UPET calculations with PET-OMat-S gave the Poisson's ratio and Young's modulus of the 11 crystals that contain copper tabulated below.

| crystal | structure | Poisson's ratio | Young's modulus (GPa) |
|---|---|---|---|
| InCuAu2Sn4 | P2/m | 0.41 | 27.49 |
| MgCuPI | P4/mmm | 0.39 | 39.70 |
| InCuAuBi | P3m1 | 0.38 | 49.92 |
| TiCoCuAg | P4mm | 0.37 | 97.59 |
| CuAgAs2S2 | Pmn2_1 | 0.36 | 47.73 |
| Y4Mg2Ni2CuAg | Amm2 | 0.34 | 60.21 |
| NiCu6 | C2/m | 0.34 | 149.34 |
| CdCuSb | half-Heusler | 0.33 | 70.00 |
| MgCu2SiS4 | I-42m | 0.33 | 78.58 |
| CuSn | NiAs type | 0.32 | 72.87 |
| TiCuMo | P4/nmm | 0.30 | 197.61 |

- TiCuMo has the highest Young's modulus in the table (197.61 GPa), InCuAu2Sn4 the lowest Young's modulus (27.49 GPa).
- Poisson's ratio and Young's modulus tend to run opposite ways: a higher Poisson's ratio mostly means a lower Young's modulus.
- TiCoCuAg and CdCuSb run against the tendency. TiCoCuAg has the higher Poisson's ratio, 0.37 against 0.33, yet the higher Young's modulus, 97.59 GPa against 70.00 GPa.